The table lists the longitudinal speed of sound and density of 15 crystals that contain nitrogen, calculated with PET-OMat-S+D3(BJ) in UPET. Mean atomic mass comes from the formula, not from the calculations.

\begin{tabular}{lrrrr}
\hline
crystal & structure & mean atomic mass (u) & longitudinal speed of sound (km/s) & density (g/cm³) \\
\hline
AlN & NiAs type & 20 & 11.155 & 4.1 \\
AlN & wurtzite & 20 & 10.498 & 3.3 \\
AlInBN3 & P2\_1 & 32 & 8.438 & 5.4 \\
Al2GaP2N & I-4m2 & 33 & 7.430 & 3.4 \\
MgInSiN3 & Cc & 35 & 7.510 & 4.8 \\
SiGe5N8 & I-4 & 36 & 7.996 & 5.4 \\
SiGe5N8 & R-3m & 36 & 8.779 & 6.2 \\
Sc5GaInN7 & Cm & 36 & 8.264 & 5.4 \\
Al3GaIn2N6 & Cm & 39 & 7.370 & 5.3 \\
YSc3InN5 & Cm & 41 & 7.872 & 5.6 \\
Sc2AlIn2N5 & Cm & 42 & 7.591 & 6.2 \\
Zr2TiZn3N6 & P31m & 43 & 6.727 & 6.0 \\
Sc3In2N5 & R-3m & 43 & 7.453 & 6.1 \\
AlGa3In2N6 & Cm & 46 & 6.723 & 6.0 \\
YScInN3 & Cmmm & 48 & 7.117 & 6.3 \\
\hline
\end{tabular}

Crystals with a higher longitudinal speed of sound mostly have a lower mean atomic mass. One exception: YSc3InN5 has a higher longitudinal speed of sound than Al2GaP2N (7.872 km/s against 7.430 km/s), while its mean atomic mass is higher (41 u against 33 u). Mean longitudinal speed of sound: 7.593 km/s for the 9 crystals that contain indium, 8.764 km/s for the rest.